Crystals that contain oxygen: volumes per atom

The table lists the volumes per atom of 16 crystals that contain oxygen, calculated with PET-MAD-S 1.6 in UPET. The column of mean atomic mass is derived from the formula of each crystal rather than calculated.

| crystal | structure | volume per atom (Å³) | mean atomic mass (u) |
|---|---|---|---|
| Ga2O3 | C2/m | 10.50 | 37 |
| Mg2PtO4 | Imma | 11.09 | 44 |
| LuBO3 | R-3c | 11.27 | 47 |
| HfWO4 | Cmmm | 11.94 | 71 |
| TiWO5 | Pm | 11.97 | 45 |
| BaSrTi2O6 | P4mm | 12.43 | 42 |
| ZrWO4 | I-4m2 | 12.83 | 57 |
| HfW2SnO10 | Pm | 12.89 | 59 |
| ScAgO2 | P6_3/mmc | 13.77 | 46 |
| ZrHfTiPb3O9 | P3m1 | 13.79 | 72 |
| GaTlAg2O4 | P-3m1 | 13.94 | 69 |
| TaBiO4 | Cmcm | 14.02 | 76 |
| BaCaZr2O6 | P4/mmm | 14.34 | 46 |
| Cu2PbO2 | C2/c | 14.95 | 73 |
| Sr2Hf2TeO5 | I422 | 16.55 | 74 |
| Bi2TeO2 | I4/mmm | 20.32 | 116 |

- The volume per atom ranges from 10.50 Å³ for Ga2O3 to 20.32 Å³ for Bi2TeO2.
- For most crystals in the table, a higher mean atomic mass corresponds to a larger volume per atom.
- One exception is HfWO4. Its mean atomic mass is higher than that of BaCaZr2O6 (71 u against 46 u), but its volume per atom, 11.94 Å³, is smaller than that of BaCaZr2O6, 14.34 Å³.